We report the mean nearest-neighbour distance and density of 15 crystals that contain palladium, calculated at the LDA level with Quantum ESPRESSO 7.5. The mean atomic mass is set by the formula, not by the calculations.

| crystal | structure | mean atomic mass (u) | mean nearest-neighbour distance (Å) | density (g/cm³) |
|---|---|---|---|---|
| Pd3Ir | P-6m2 | 128 | 2.70 | 15.05 |
| La2Pd3Pt3 | P-4m2 | 148 | 2.91 | 13.97 |
| InPd3 | Cu3Au type | 109 | 2.78 | 11.86 |
| Pd3Sn | Fm-3m | 109 | 2.71 | 11.84 |
| GaInPd4 | P-6m2 | 102 | 2.57 | 11.30 |
| Pd2Ge | P-62m | 95 | 2.50 | 10.99 |
| Fe2CoNi2Pd3 | Pmmm | 76 | 2.50 | 10.53 |
| BaPd5 | P6/mmm | 112 | 2.74 | 10.15 |
| La2Pd4As3P | Amm2 | 96 | 2.57 | 8.74 |
| LaPd2AsP | I4mm | 92 | 2.55 | 8.56 |
| PdTe2 | CdI2 type | 121 | 2.69 | 8.52 |
| LaPd2P2 | I4/mmm | 83 | 2.51 | 8.19 |
| PdAsSe | P2_13 | 87 | 2.46 | 7.85 |
| MgPd | CsCl type | 65 | 2.69 | 7.28 |
| Pd3PbS4 | Pmmm | 82 | 2.35 | 6.68 |

- Among these crystals, La2Pd3Pt3 has the largest mean nearest-neighbour distance (2.91 Å) and Pd3PbS4 the smallest (2.35 Å).
- Crystals with a larger mean nearest-neighbour distance tend to have a higher mean atomic mass as well.
- An exception appears for MgPd and Pd2Ge, where MgPd has the larger mean nearest-neighbour distance (2.69 Å against 2.50 Å) but a lower mean atomic mass (65 u against 95 u).
- Likewise, InPd3 combines a larger mean nearest-neighbour distance than Pd3Ir (2.78 Å compared with 2.70 Å) with a mean atomic mass that is lower (109 u compared with 128 u).
- A similar mean nearest-neighbour distance does not mean a similar mean atomic mass: Pd3Ir and MgPd have 2.70 Å and 2.69 Å, but 128 u and 65 u.